## Crystals of space group R-3m that contain rhenium: volume per atom and density

The values of volume per atom and density shown here for 8 crystals of space group R-3m that contain rhenium were obtained from calculations with PBE, run in the unnamed code. The mean atomic mass is not a result of the calculations, but follows directly from the chemical formula.

| crystal | volume per atom (Å³) | mean atomic mass (u) | density (g/cm³) |
|---|---|---|---|
| Re | 15.16 | 186.2 | 20.39 |
| BaRe | 23.25 | 161.8 | 11.55 |
| La2Re | 36.34 | 154.7 | 7.07 |
| Re2Br | 20.80 | 150.8 | 12.04 |
| CoRe2 | 13.64 | 143.8 | 17.50 |
| Y2TlRe | 25.13 | 142.1 | 9.39 |
| Re2B3 | 9.50 | 81.0 | 14.16 |
| NaReS2 | 18.18 | 68.3 | 6.24 |

- As a rule, though not without exceptions, the density is lower for crystals whose volume per atom is larger.
- The comparison of Re with Re2B3 runs against the tendency: the volume per atom of Re is larger (15.16 Å³ against 9.50 Å³), whereas its density is higher (20.39 g/cm³ against 14.16 g/cm³).
- It may seem surprising that Re is denser than Re2B3 while having more volume per atom. The explanation is the mass of its atoms: on average they weigh 186.2 u, against 81.0 u for Re2B3, which more than makes up for the extra volume.
- The volume per atom ranges from 9.50 Å³ for Re2B3 to 36.34 Å³ for La2Re.